We calculated the density, elastic constant C13 and bulk modulus of 10 crystals of space group R3 that contain tin with PET-OMat-S in UPET. The results are collected in the table below.

```
crystal     density (g/cm³)  C13 (GPa)  bulk modulus (GPa)
TiMn2SnO6             5.181      87.69              141.33
Zr3Sn3N8              5.539      85.65              117.91
CrCuSn2O6             6.314      88.10              147.08
CdCo2SnO6             6.765      99.84              152.21
Fe4Si3Sn              7.140      87.64              150.78
Ti3Nb3SnSb            7.482     111.64              129.85
Zr3Nb3SnSb            8.002     100.06              111.92
Ni3RuSn4              9.354     100.44              118.82
Hf3Nb3SnSb           10.815     108.66              126.59
PtIr3Sn4             13.835     114.74              140.55
```

Crystals with a higher elastic constant C13 mostly have a higher density as well. This is a tendency, not a strict rule. Compare CrCuSn2O6 and Fe4Si3Sn. CrCuSn2O6 has the higher elastic constant C13, 88.10 GPa against 87.64 GPa. Its density, however, is lower: 6.314 g/cm³ against 7.140 g/cm³. The 3 crystals that contain oxygen have a mean density of 6.087 g/cm³. The mean for the other crystals is 8.881 g/cm³. Among these crystals, the density ranges from 5.181 g/cm³ for TiMn2SnO6 to 13.835 g/cm³ for PtIr3Sn4. The series Ti3Nb3SnSb 7.482 g/cm³, Zr3Nb3SnSb 8.002 g/cm³, Hf3Nb3SnSb 10.815 g/cm³ differs in one element only, which moves down a group of the periodic table. Along the series the density increases at every step.